### Table of minimum direct gap, effective hole mass and effective electron mass, crystals that contain indium

For 8 crystals that contain indium, the minimum direct gap, effective hole mass and effective electron mass were calculated with r2SCAN+D4 in VASP 6.6.1. The values are given below. Relaxation of the structures had been done with r2SCAN+D3(BJ) in advance.

```
crystal             minimum direct gap (eV)  hole mass (mₑ)  electron mass (mₑ)
In6Se5S (Cm)                           0.89            0.24               0.125
Ga3In3Te2Se4 (Cm)                      0.90            0.27               0.137
Ga5In3Se6S2 (P3m1)                     1.22            0.35               0.151
GaIn3Se3S (Cm)                         0.95            0.30               0.154
In4TeSeS2 (Cm)                         1.00            0.31               0.161
InSbS (C2/m)                           1.60            0.59               0.198
GaInSeS (Cm)                           1.96            0.34               0.270
In4SeS3 (P1)                           1.92            0.38               0.304
```

A larger effective electron mass tends to go with a larger minimum direct gap, though not in every case. An exception is GaIn3Se3S: its effective electron mass is larger than that of Ga5In3Se6S2 (0.154 mₑ against 0.151 mₑ), yet its minimum direct gap is smaller (0.95 eV against 1.22 eV).